Log entry: elastic constant C33, elastic constant C12 and maximum zone-centre phonon frequency without LO shift of crystals that contain bismuth

Here are elastic constant C33, elastic constant C12 and maximum zone-centre phonon frequency without LO shift for 14 crystals that contain bismuth. All values come from MACE-MPA-0 calculations run in MACE 0.3.16.

| crystal | structure | C33 (GPa) | C12 (GPa) | max. phonon at Γ, no LO shift (cm⁻¹) |
|---|---|---|---|---|
| LaAl2BiO6 | P-3m1 | 279.6 | 171.7 | 810 |
| Ce2AlBiO6 | P4/mmm | 261.1 | 156.9 | 750 |
| Ca2CuBiO4 | P4/mmm | 103.7 | 107.8 | 517 |
| LaGa2BiO6 | P-3m1 | 227.7 | 103.6 | 677 |
| RuBiO3 | R3m | 163.2 | 97.9 | 553 |
| AgAuPdBi | R-3m | 108.8 | 81.5 | 109 |
| InAg5BiO6 | P312 | 162.0 | 57.0 | 448 |
| CuAg2Bi | P3m1 | 82.7 | 54.0 | 160 |
| AlBiAsP | P3m1 | 60.7 | 43.1 | 389 |
| Bi2SbTe2S | P-3m1 | 49.3 | 42.0 | 133 |
| NaBiSe2 | R3m | 16.6 | 41.6 | 213 |
| CaAg4Bi2 | R-3m | 65.8 | 39.9 | 136 |
| NiBi2 | P31m | 58.8 | 33.9 | 189 |
| AlGa2Bi3 | I-4m2 | 59.2 | 25.3 | 252 |

Roughly speaking, maximum zone-centre phonon frequency without LO shift follows elastic constant C33: a higher elastic constant C33 mostly goes with a higher maximum zone-centre phonon frequency without LO shift. Compare AgAuPdBi with NaBiSe2: elastic constant C33 is 108.8 GPa and 16.6 GPa, maximum zone-centre phonon frequency without LO shift is 109 cm⁻¹ and 213 cm⁻¹. So AgAuPdBi has the higher elastic constant C33 but the lower maximum zone-centre phonon frequency without LO shift. On average, the maximum zone-centre phonon frequency without LO shift is 626 cm⁻¹ for the 6 crystals that contain oxygen and 198 cm⁻¹ for the others.